The values in the table are computed ones: the volume per atom, basal-plane Drude plasma energy, density and product of resistivity and mean free path of 7 elemental crystals, from WC runs in SIESTA.

| crystal | structure | volume per atom (Å³) | basal-plane Drude plasma energy (eV) | density (g/cm³) | resistivity × mean free path (×10⁻¹⁶ Ω m²) |
|---|---|---|---|---|---|
| Na | bcc | 36.43 | 6.2 | 1.0 | 14.1 |
| In | I4/mmm | 26.23 | 10.7 | 7.3 | 7.1 |
| Mg | hcp | 22.53 | 7.5 | 1.8 | 9.6 |
| Li | bcc | 20.10 | 6.8 | 0.6 | 9.4 |
| Ag | hcp | 16.90 | 9.2 | 10.6 | 8.3 |
| Al | hcp | 16.28 | 12.5 | 2.8 | 4.8 |
| Zn | hcp | 13.47 | 8.4 | 8.1 | 9.1 |

Crystals with a higher basal-plane Drude plasma energy tend to have a smaller product of resistivity and mean free path, though this is not a strict rule. Compare Mg with Li. Although Mg has a higher basal-plane Drude plasma energy (7.5 eV versus 6.8 eV), its product of resistivity and mean free path is larger (9.6 ×10⁻¹⁶ Ω m² versus 9.4 ×10⁻¹⁶ Ω m²). The basal-plane Drude plasma energy spans the range from 6.2 eV for Na to 12.5 eV for Al.